**Shear modulus and mean nearest-neighbour distance in a set of crystals that contain oxygen**

This section reports calculated shear modulus and mean nearest-neighbour distance for 11 crystals that contain oxygen. All values come from SevenNet-0 calculations carried out in SevenNet 0.13.0.

```
crystal             structure  shear modulus (GPa)  mean nearest-neighbour distance (Å)
Si2SnCO8                   C2                29.53                               1.5633
LuScSi2O7                C2/c                64.36                               1.7337
HfSiGeSnO8              I-4m2                83.27                               1.7746
Si2Sb3AsO14                P3                22.68                               1.7969
AlInCu2O4                P2/m                41.41                               1.9085
YScTaNbO8                  C2                56.17                               1.9699
Li2CoGeO4                P2/m                41.23                               1.9999
BaRuO3       cubic perovskite                53.20                               2.2020
Sr2SnPbO6                P4mm                53.18                               2.2074
Ba3Ru2SnO9              P-3m1                61.38                               2.2168
Sb2SeO2                I4/mmm                24.10                               2.4508
```

In terms of mean nearest-neighbour distance, Sb2SeO2 (2.4508 Å) and Si2SnCO8 (1.5633 Å) mark the two ends of the range. The mean nearest-neighbour distance and the shear modulus do not appear to be related in any consistent way here.

Calculations of this kind do not show whether all of these crystals can be made, and some exist only on paper.